## The maximum gap near the Fermi level and distance to the site's neighbours of iodine-doped crystals

Calculations with PBEsol, run in GPAW 26.7.0, supply the maximum gap near the Fermi level and distance to the site's neighbours of the 10 iodine-doped crystals in the table.

| crystal | crystal structure | defect | max. gap near the Fermi level (eV) | mean distance to neighbours (Å) |
|---|---|---|---|---|
| Al4Te2SeS | – | I-doped, sheet, cell of 32 atoms | 1.090 | 2.8916 |
| HfSe2 | – | I-doped, sheet, cell of 36 atoms | 0.328 | 2.9798 |
| InS | – | I-doped, sheet, cell of 36 atoms | 1.759 | 2.9642 |
| PtSe2 | – | I-doped, sheet, cell of 36 atoms | 1.199 | 2.7743 |
| Ge2PBr | – | I-doped, sheet, cell of 32 atoms | 1.098 | 2.8580 |
| MnSe | R-3m | I-doped, cell of 28 atoms | 0.478 | 2.9436 |
| ZnTe | P6_422 | I-doped, cell of 24 atoms | 0.606 | 2.9264 |
| GaSe | – | I-doped, sheet, cell of 36 atoms | 1.846 | 2.7947 |
| GeTe | R3m | I-doped, cell of 32 atoms | 0.354 | 3.0787 |
| HfSeS | – | I-doped, sheet, cell of 36 atoms | 0.667 | 2.9838 |

Crystals with a larger maximum gap near the Fermi level tend to have a smaller distance to the site's neighbours. Compare I-doped InS with I-doped Al4Te2SeS: the maximum gap near the Fermi level of I-doped InS, 1.759 eV, exceeds that of I-doped Al4Te2SeS, 1.090 eV, yet the distance to the site's neighbours of I-doped InS, 2.9642 Å, is larger than the 2.8916 Å of I-doped Al4Te2SeS. A further exception involves I-doped HfSeS and I-doped MnSe. The maximum gap near the Fermi level of I-doped HfSeS is larger than that of I-doped MnSe (0.667 eV versus 0.478 eV), but the distance to the site's neighbours of I-doped HfSeS, at 2.9838 Å, is larger than the 2.9436 Å of I-doped MnSe. Of all entries, I-doped GeTe shows the largest distance to the site's neighbours (3.0787 Å), while I-doped PtSe2 shows the smallest (2.7743 Å).